Calculated values of the band gap, ionisation energy and electron affinity for 11 films that contain silver are collected in the table. The calculations used HSE06@PBE in GPAW 26.7.0. Structures were not relaxed with the method used here but earlier, with LDA.

| crystal | crystal structure | film | band gap (eV) | ionisation energy (eV) | electron affinity (eV) |
|---|---|---|---|---|---|
| AgGaS2(110) | I-42d | 7.9 Å | 2.86 | 6.744 | 3.880 |
| AlAgTe2(110) | I-42d | 11.0 Å | 2.10 | 5.866 | 3.767 |
| Ag3AuS2(0001) | R32 | 11.0 Å | 1.79 | 6.329 | 4.538 |
| YAgSe2(11-20) | P3m1 | 8.3 Å | 2.75 | 5.769 | 3.021 |
| KNa2AgH4(110) | – | 10 Å, Ag at the surface | 2.19 | 4.816 | 2.628 |
| LiAgS(100) | Cmcm | 6.8 Å | 3.03 | 5.683 | 2.655 |
| AgInTe2(110) | I-42d | 4.5 Å | 2.29 | 5.795 | 3.509 |
| Ag2O(111) | – | 8 Å, O at the surface | 1.52 | 5.972 | 4.453 |
| Ag2Se(100) | Cmcm | 6.8 Å | 1.85 | 5.743 | 3.894 |
| BeGaAgS3(100) | P-1 | 14.6 Å | 1.64 | 6.825 | 5.182 |
| NaAg2SbS4(100) | I-42m | 9.1 Å | 2.04 | 6.064 | 4.023 |

The band gap ranges from 1.52 eV for Ag2O(111) to 3.03 eV for LiAgS(100). On the whole, the electron affinity is smaller where the band gap is larger. AgGaS2(110) goes against this tendency. Its band gap is larger than that of KNa2AgH4(110) (2.86 eV against 2.19 eV), yet its electron affinity, 3.880 eV, is larger than the 2.628 eV of KNa2AgH4(110).